### Density and volume per atom in crystals that contain iridium

The table holds calculated density and volume per atom. It covers 12 crystals that contain iridium. The calculations used PBE in the unnamed plane-wave code. Unlike the other columns, the mean atomic mass follows from the formula.

| crystal | structure | density (g/cm³) | volume per atom (Å³) | mean atomic mass (u) |
|---|---|---|---|---|
| La2Ir | CdI2 type | 7.4 | 35.11 | 156.7 |
| Pt3Ir4 | F-43m | 13.1 | 24.58 | 193.4 |
| GdIrF | P4/nmm | 11.0 | 18.48 | 122.8 |
| Mg2Ir | R-3m | 7.6 | 17.51 | 80.3 |
| Pt6IrGe | Fm-3m | 19.3 | 15.47 | 179.4 |
| Ni2Ir | antifluorite | 11.5 | 14.90 | 103.2 |
| IrO | zinc blende | 12.7 | 13.56 | 104.1 |
| BeIr2 | fluorite | 16.4 | 13.28 | 131.2 |
| IrC | zinc blende | 13.7 | 12.34 | 102.1 |
| IrO | NiAs type | 14.4 | 12.01 | 104.1 |
| Ir8O15 | Pmm2 | 11.5 | 11.16 | 77.3 |
| IrB3 | I4/mmm | 11.1 | 8.43 | 56.2 |

In most cases a larger volume per atom goes with a higher mean atomic mass. This is a tendency, not a law. Not every pair fits. For Mg2Ir the volume per atom is 17.51 Å³ and the mean atomic mass is 80.3 u. For BeIr2 they are 13.28 Å³ and 131.2 u. The mean atomic mass of Mg2Ir is lower, although its volume per atom is larger. The volume per atom is largest for La2Ir, 35.11 Å³, and smallest for IrB3, 8.43 Å³.